Point defects in crystals that contain arsenic, calculated distance to the site's neighbours, change in volume per atom and density of states near the Fermi level

This table holds calculated distance to the site's neighbours, change in volume per atom and density of states near the Fermi level for 15 point defects in crystals that contain arsenic. The method was PBEsol, and the program was the unnamed code.

```
crystal      crystal structure                      defect  mean distance to neighbours (Å)  change in volume (%)  DOS within 0.4 eV of the Fermi level (states/eV per atom)
TlBAsP                     R3m                    14.3% Ge                           2.2113                  -1.0                                                      0.179
CuAsS                     Pnma                       25% P                           2.2980                  -2.5                                                      0.114
BaCu6As2                P4/mmm   P-doped, cell of 36 atoms                           2.3333                  -0.7                                                      0.300
Sc3B5As8                    Pm  Se-doped, cell of 32 atoms                           2.3352                   1.0                                                      0.287
ZrNi4As2              P4_2/mnm                    6.25% Al                           2.4839                   1.3                                                      0.654
VCrAs2                  Pmc2_1                     6.25% P                           2.5124                  -0.8                                                      0.804
Ga4Sb3As                 P-43m   S-doped, cell of 32 atoms                           2.5170                   0.4                                                      0.110
SrCuAs                P6_3/mmc                    6.25% Sn                           2.5433                   1.3                                                      0.136
Cu3AsS4                 Pmn2_1  Br-doped, cell of 32 atoms                           2.5846                   2.1                                                      0.356
Mg3Ni3As4                P-43m  Al-doped, cell of 30 atoms                           2.6847                  -0.5                                                      0.441
InAs                 rock salt   P-doped, cell of 32 atoms                           2.7557                  -0.6                                                      0.551
In6Sb2As3P                  Cm  Sn-doped, cell of 24 atoms                           2.8744                   0.8                                                      0.398
Ca3As2P                  P-62m  Li-doped, cell of 36 atoms                           2.9313                  -0.8                                                      0.186
ZrZn4Sb2As2             P4/mmm  Bi-doped, cell of 36 atoms                           3.0352                   2.3                                                      0.263
Ba7Ga4As9                 Pmmn  Sr-doped, cell of 40 atoms                           3.2197                  -0.7                                                      0.081
```

Sorting by density of states near the Fermi level does not sort the change in volume per atom in any clear way. Top of the range in density of states near the Fermi level: VCrAs2 with 6.25% P, 0.804 states/eV per atom. Bottom: Sr-doped Ba7Ga4As9, 0.081 states/eV per atom.